This table covers 8 point defects in crystals that contain oxygen. It shows gap between filled and empty levels and maximum atomic spin moment. These were computed with HSE06, using VASP. Before these calculations, the structures had been relaxed with r2SCAN.

| crystal | crystal structure | defect | gap between filled and empty levels (eV) | max. spin moment of an atom (μB) |
|---|---|---|---|---|
| ZnO | rock salt | Cu-doped, cell of 32 atoms | 2.4 | 0.73 |
| LaNbO4 | C2/c | Sr-doped, cell of 24 atoms | 0.0 | 0.11 |
| MnH4Cl2O2 | C2/m | Se-doped, cell of 36 atoms | 1.0 | 4.59 |
| LiLa2FeO6 | R-3 | La vacancy, cell of 39 atoms | 1.4 | 2.74 |
| MgZnO2 | P-6m2 | 25% N | 0.0 | 0.54 |
| PbO2 | Pa-3 | Al-doped, cell of 48 atoms | 0.1 | 0.46 |
| NiMoO4 | P2/c | F-doped, cell of 24 atoms | 0.5 | 1.71 |
| TiO2 | Pbcn | Ti vacancy, cell of 23 atoms | 0.9 | 0.74 |

As a rule, a larger gap between filled and empty levels comes with a larger maximum atomic spin moment. The rule is not strict. The tendency does not hold for Cu-doped ZnO and Se-doped MnH4Cl2O2. The gap between filled and empty levels is 2.4 eV for Cu-doped ZnO and 1.0 eV for Se-doped MnH4Cl2O2. The maximum atomic spin moment is 0.73 μB for Cu-doped ZnO and 4.59 μB for Se-doped MnH4Cl2O2, so smaller for Cu-doped ZnO.